Calculations with r2SCAN in the unnamed plane-wave code give the effective hole mass and mean nearest-neighbour distance for each of the 11 crystals that contain antimony in the table.

| crystal | hole mass (mₑ) | mean nearest-neighbour distance (Å) |
|---|---|---|
| Zr3TiCo4Sb4 (P-43m) | 1.290 | 2.5914 |
| KNa2SbS4 (I-42m) | 1.131 | 2.6022 |
| BiSbSe4 (Cmcm) | 0.883 | 2.5304 |
| LaMnSbO (P4/nmm) | 0.401 | 2.5683 |
| Li9BiSb2 (Immm) | 0.276 | 2.8411 |
| Al3InSb2P2 (R3m) | 0.249 | 2.4845 |
| Al5Ga2InSb4As4 (P1) | 0.230 | 2.5338 |
| MgZnSi2Sb2As2 (C2) | 0.202 | 2.4804 |
| AlGa4Sb3AsP (Cm) | 0.127 | 2.5041 |
| Ga4SbAs2P (P-42m) | 0.109 | 2.4469 |
| Ga6Sb4AsP (Cm) | 0.080 | 2.4858 |

The largest mean nearest-neighbour distance belongs to Li9BiSb2, at 2.8411 Å. The smallest mean nearest-neighbour distance belongs to Ga4SbAs2P, at 2.4469 Å. There is a general trend in the table. When the effective hole mass is larger, the mean nearest-neighbour distance is in most cases larger as well. An exception can be seen in Zr3TiCo4Sb4 and Li9BiSb2. With an effective hole mass of 1.290 mₑ against 0.276 mₑ, Zr3TiCo4Sb4 has the larger effective hole mass, and still its mean nearest-neighbour distance is smaller: 2.5914 Å against 2.8411 Å for Li9BiSb2. Another case is Al3InSb2P2 against AlGa4Sb3AsP. With 0.249 mₑ, Al3InSb2P2 has a larger effective hole mass than AlGa4Sb3AsP, which has 0.127 mₑ. Even so, the mean nearest-neighbour distance of Al3InSb2P2, 2.4845 Å, is smaller than that of AlGa4Sb3AsP, 2.5041 Å.